A comparison of sheets that contain platinum by mean nearest-neighbour distance and band gap

I used GPAW 26.7.0 with LDA to calculate the mean nearest-neighbour distance and band gap for 16 sheets that contain platinum. The table gives the values I obtained.

| crystal | form | mean nearest-neighbour distance (Å) | band gap (eV) |
|---|---|---|---|
| Pt2SnTe3SeS2 | single layer | 2.493 | 1.17 |
| ZrPtTe2Se2 | single layer | 2.573 | 0.00 |
| Zr2PtSe6 | single layer | 2.555 | 0.54 |
| ZrPtSe4 | single layer | 2.544 | 0.00 |
| Pt2SnTeSe3S2 | single layer | 2.454 | 1.47 |
| Pt4Te3SeS4 | single layer | 2.465 | 1.01 |
| Pt2SnSe4S2 | single layer | 2.437 | 1.66 |
| Zr2PtSnTe8 | single layer | 2.752 | 0.00 |
| PtO2 | parallel, O over a deeper O | 2.000 | 1.50 |
| ZrPtSe2S2 | single layer | 2.449 | 0.58 |
| PtSe2 | single layer | 2.481 | 1.34 |
| PtTeSe | single layer | 2.573 | 0.00 |
| Pt2TeS | single layer | 2.431 | 0.00 |
| Pt3Se5S | single layer | 2.440 | 1.38 |
| Pt2SnTe2Se2S2 | single layer | 2.474 | 1.28 |
| Pt2TeSe | single layer | 2.491 | 0.00 |

As far as I can see, the mean nearest-neighbour distance tends to be smaller where the band gap is larger, with some exceptions. For PtSe2 and Pt2TeS, the relation is reversed. The band gap of PtSe2 is larger (1.34 eV against 0.00 eV), but its mean nearest-neighbour distance is larger (2.481 Å against 2.431 Å). At the top of the range for mean nearest-neighbour distance is Zr2PtSnTe8 with 2.752 Å, and at the bottom is PtO2 with 2.000 Å.